**Crystals of space group Cmmm that contain carbon: bulk modulus, mean nearest-neighbour distance and lattice parameter c**

For 13 crystals of space group Cmmm that contain carbon, the bulk modulus, mean nearest-neighbour distance and lattice parameter c were calculated with MACE-MPA-0 using MACE, and the results are collected in the following table. The mean atomic mass is not a result of the calculations. It follows directly from the chemical formula.

```
crystal    bulk modulus (GPa)  mean nearest-neighbour distance (Å)  mean atomic mass (u)  c (Å)
Zr6CN5                    246                               2.2976                  52.4  4.620
TaNb2C3                   352                               2.2391                  67.1  4.494
Ta5NbC6                   377                               2.2290                  89.1  4.477
Ta5MoC6                   384                               2.2102                  89.4  4.457
TiTa5C6                   359                               2.2147                  85.4  4.447
Hf3TiC4                   267                               2.2773                  78.9  3.246
HfTiC                     182                               2.1793                  79.5  3.207
Ta3NbC4                   373                               2.2328                  85.5  3.169
Ta3AlC4                   320                               2.2040                  77.2  3.132
ScTi3C4                   219                               2.1821                  29.6  3.114
Ti2TaCrC4                 288                               2.1264                  47.1  3.050
Ti2Cr2CN3                 227                               2.0092                  31.7  2.921
V4CN3                     294                               2.0224                  32.2  2.910
```

Among the crystals in the table, Ta5MoC6 has the highest bulk modulus, at 384 GPa, and HfTiC the lowest, at 182 GPa. Crystals with a higher mean atomic mass tend to have a higher bulk modulus as well, although the relation is not strict. A case that does not fit is that of HfTiC and V4CN3. The mean atomic mass is 79.5 u for HfTiC and 32.2 u for V4CN3, and the bulk modulus is 182 GPa and 294 GPa, so the crystal with the higher mean atomic mass here has the lower bulk modulus.